**Exercise: comparing elastic constant C44, elastic constant C12 and Debye temperature across crystals with the rock-salt structure**

Here are 7 crystals with the rock-salt structure together with their elastic constant C44, elastic constant C12 and Debye temperature. These values are calculated, not measured: the method is rigid-ion Morse, and the program is LAMMPS.

```json
[
  {"crystal": "ZnO", "C44 (GPa)": 124, "C12 (GPa)": 123.6, "elastic Debye temperature (K)": 620},
  {"crystal": "NiO", "C44 (GPa)": 117, "C12 (GPa)": 116.8, "elastic Debye temperature (K)": 654},
  {"crystal": "CoO", "C44 (GPa)": 107, "C12 (GPa)": 107.1, "elastic Debye temperature (K)": 593},
  {"crystal": "MgO", "C44 (GPa)": 105, "C12 (GPa)": 105.1, "elastic Debye temperature (K)": 836},
  {"crystal": "CaO", "C44 (GPa)": 46, "C12 (GPa)": 45.6, "elastic Debye temperature (K)": 609},
  {"crystal": "SrO", "C44 (GPa)": 28, "C12 (GPa)": 28.4, "elastic Debye temperature (K)": 369},
  {"crystal": "BaO", "C44 (GPa)": 17, "C12 (GPa)": 17.1, "elastic Debye temperature (K)": 264}
]
```

Reading down the Debye temperature column, MgO has the highest value at 836 K, and BaO has the lowest at 264 K. In most rows, the elastic constant C12 is higher when the Debye temperature is higher. This is a tendency rather than a strict rule. An exception appears with MgO and ZnO. Although MgO has the higher Debye temperature (836 K against 620 K), its elastic constant C12 of 105.1 GPa is lower than the 123.6 GPa of ZnO. Going down the group in the series MgO 836 K, CaO 609 K, SrO 369 K, BaO 264 K, the Debye temperature drops steadily from one crystal to the next. ZnO and CaO have almost equal Debye temperature, 620 K and 609 K. Their elastic constant C12, however, is quite different, 123.6 GPa for ZnO and 45.6 GPa for CaO.